Density of states near the Fermi level and volume per atom of crystals that contain iridium

The table below lists the density of states near the Fermi level and volume per atom of 8 crystals that contain iridium, all calculated with r2SCAN in GPAW.

```
crystal         structure  DOS within 0.2 eV of the Fermi level (states/eV per atom)  volume per atom (Å³)
Al3Cu2Ir             Cmmm                                                       0.23                  13.2
NiIr3Si3Ge             Pm                                                       0.24                  14.1
MgAlIr2           Heusler                                                       0.25                  14.0
Ir2P         antifluorite                                                       0.27                  14.3
AlIr                 R-3m                                                       0.49                  14.1
AlCuIr               Pmmm                                                       0.65                  15.9
Al4Ir2Ru2Mo          P3m1                                                       0.71                  16.9
IrMo3               Pm-3n                                                       1.15                  15.4
```

Looking down the volume per atom column, the largest value belongs to Al4Ir2Ru2Mo (16.9 Å³) and the smallest to Al3Cu2Ir (13.2 Å³). If you sort the crystals by volume per atom, the density of states near the Fermi level generally climbs along with it, if not at every single step. Not all crystals follow this pattern. The volume per atom is larger for NiIr3Si3Ge (14.1 Å³) than for MgAlIr2 (14.0 Å³), whereas the density of states near the Fermi level of NiIr3Si3Ge (0.24 states/eV per atom) is lower than that of MgAlIr2 (0.25 states/eV per atom).